The maximum shift of a host atom, defect formation energy and outward shift of the neighbours of 20 point defects in crystals that contain aluminium are listed below. They were computed with UPET 0.3.1, using PET-OMat-S.

| crystal | crystal structure | defect | max. shift of a host atom (Å) | defect formation energy (eV) | mean outward shift of neighbours (Å) |
|---|---|---|---|---|---|
| AlCuAg | P3m1 | Ag-on-Cu antisite, cell of 27 atoms | 0.06 | 0.09 | 0.047 |
| ScAl2GaO6 | R3 | Ga-on-Sc antisite, cell of 40 atoms | 0.11 | 4.13 | -0.062 |
| Al3Ni4Sn | Im-3m | Al-on-Ni antisite, cell of 32 atoms | 0.12 | 1.91 | 0.108 |
| Al5GaP6 | Cm | Ga-on-Al antisite (site 1 of 5), cell of 36 atoms | 0.01 | 0.43 | 0.005 |
| Na3AlP2 | Ibam | Na vacancy (6-fold site), cell of 23 atoms | 0.47 | 1.45 | 0.049 |
| Al2GaInP4 | R3m | P vacancy (next to 1 Al and 3 In), cell of 31 atoms | 0.26 | 1.94 | -0.137 |
| AlGa2InO6 | R3 | Al-on-Ga antisite (site 1 of 2), cell of 40 atoms | 0.07 | -2.79 | -0.059 |
| AlInB2P4 | R3m | Al vacancy, cell of 31 atoms | 0.35 | 2.55 | -0.266 |
| AlB5As6 | Pm | As vacancy (site 4 of 6), cell of 23 atoms | 2.29 | 2.25 | -0.589 |
| AlGaPN | P3m1 | N-on-Ga antisite, cell of 36 atoms | 0.52 | 4.97 | 0.324 |
| AlGa4Sb5 | R3m | Ga-on-Sb antisite (site 5 of 5), cell of 30 atoms | 0.18 | 1.18 | -0.153 |
| AlIn3N4 | P3m1 | In-on-Al antisite, cell of 32 atoms | 0.21 | 2.16 | 0.186 |
| Al2SbAs | P-4m2 | Sb-on-As antisite, cell of 32 atoms | 0.15 | 0.65 | 0.137 |
| Al4CuAu | I422 | Cu-on-Au antisite, cell of 24 atoms | 0.10 | 0.22 | -0.088 |
| AlInAsP | Pmm2 | Al vacancy, cell of 31 atoms | 0.35 | 4.06 | -0.225 |
| GaAl3N4 | P3m1 | Ga vacancy, +3% biaxial strain in the (0001) plane, cell of 31 atoms | 0.20 | 6.97 | 0.190 |
| InAlSb2 | R3m | Sb vacancy (next to 1 Al and 3 In), cell of 27 atoms | 0.58 | 1.93 | -0.304 |
| AlGaNi2 | Heusler | Al-on-Ni antisite, cell of 32 atoms | 0.12 | 1.49 | 0.105 |
| SrAl4 | I4/mmm | Al vacancy (4-fold site), cell of 24 atoms | 0.11 | 0.71 | -0.070 |
| Al2O3 | C2/m | O vacancy (site 2 of 3), cell of 29 atoms | 0.15 | 1.12 | -0.075 |

Most crystals with a higher defect formation energy also have a larger maximum shift of a host atom. The rule is not strict. The tendency fails for the Ga-on-Sc antisite in ScAl2GaO6 and the Na vacancy in Na3AlP2. Of the two, the Ga-on-Sc antisite in ScAl2GaO6 has the higher defect formation energy, with 4.13 eV against 1.45 eV. But the maximum shift of a host atom of the Ga-on-Sc antisite in ScAl2GaO6 is smaller: 0.11 Å against 0.47 Å. The tendency also fails for the Ga vacancy in GaAl3N4 and the Sb vacancy in InAlSb2. Of the two, the Ga vacancy in GaAl3N4 has the higher defect formation energy, 6.97 eV against 1.93 eV. Even so, its maximum shift of a host atom of 0.20 Å is smaller than the value of 0.58 Å for the Sb vacancy in InAlSb2. The 3 crystals that contain arsenic have a mean maximum shift of a host atom of 0.93 Å. For the others, the mean is 0.21 Å. At the top of the range in maximum shift of a host atom stands the As vacancy in AlB5As6, with 2.29 Å. At the bottom stands the Ga-on-Al antisite in Al5GaP6, with 0.01 Å. All defects here carry no charge. The energies refer to exchange of atoms with the pure elements.